For 8 crystals that contain tellurium, the formation energy, volume per atom and minimum direct gap were calculated with LDA in SIESTA. The results are listed in the table below. Measured volumes are usually slightly larger than those from LDA, so the calculated densities are slightly high.

| crystal | structure | formation energy (eV/atom) | volume per atom (Å³) | minimum direct gap (eV) |
|---|---|---|---|---|
| Ge2Sb4Te7Se | Pm | -0.130 | 29.497 | 0.28 |
| GeBi2Te4 | R-3m | -0.187 | 31.220 | 0.42 |
| Bi2TeSe2 | R-3m | -0.308 | 29.061 | 0.45 |
| ZnInPTe | R3m | -0.239 | 26.349 | 0.52 |
| Li5GaTeN2 | P4/mmm | -0.686 | 15.086 | 0.53 |
| W4Te7Se | P3m1 | -0.050 | 23.764 | 0.70 |
| W2Mo2Te6SeS | Pm | -0.284 | 23.082 | 0.80 |
| GaInTeS | Pmn2_1 | -0.433 | 24.358 | 0.96 |

The volume per atom ranges from 15.086 Å³ for Li5GaTeN2 to 31.220 Å³ for GeBi2Te4. With some exceptions, the crystals with larger volumes per atom are those with smaller minimum direct gaps. GaInTeS and Li5GaTeN2 run against this tendency. Although the volume per atom of GaInTeS is larger, 24.358 Å³ as against 15.086 Å³, its minimum direct gap (0.96 eV) is larger than that of Li5GaTeN2 (0.53 eV).